## Crystals that contain germanium, volume per atom and density

I calculated the volume per atom and density of 11 crystals that contain germanium with r2SCAN, using VASP, and collected the results in the table below. Note on the mean atomic mass: it is derived from the formula, not from the calculations.

\begin{tabular}{lrrrr}
\hline
crystal & structure & volume per atom (Å³) & mean atomic mass (u) & density (g/cm³) \\
\hline
GeBr & CsCl type & 23.43 & 76.27 & 5.41 \\
Ge3S & Cu3Au type & 19.02 & 62.49 & 5.46 \\
SiGe & P6\_3/mmc & 20.89 & 50.36 & 4.00 \\
CdGeAs2 & I-42d & 25.30 & 83.72 & 5.50 \\
SiGe3 & Cu3Au type & 18.55 & 61.49 & 5.50 \\
RbGeF3 & cubic perovskite & 17.32 & 43.02 & 4.12 \\
GeSn2 & P-3m1 & 31.07 & 103.35 & 5.52 \\
GeSn5 & P3m1 & 33.23 & 111.03 & 5.55 \\
Si2Ge & antifluorite & 18.93 & 42.93 & 3.77 \\
Si3Ge & R3m & 20.70 & 39.22 & 3.15 \\
Cu3Ge & P-6m2 & 12.93 & 65.82 & 8.45 \\
\hline
\end{tabular}

In this table Cu3Ge reaches the highest density, 8.45 g/cm³, while Si3Ge has the lowest density, 3.15 g/cm³. On the whole, a higher mean atomic mass goes with a higher density in this table. Against this tendency, the density of GeBr (5.41 g/cm³) is lower than that of SiGe3 (5.50 g/cm³), although GeBr has a higher mean atomic mass (76.27 u against 61.49 u). Throughout this data set, density equals mean atomic mass divided by volume per atom. If the mass is in u and the volume in Å³, a factor of 1.6605 turns the quotient into g/cm³. Of the crystals in the table, 4 contain silicon. Their mean density is 4.11 g/cm³, while the others average 5.72 g/cm³.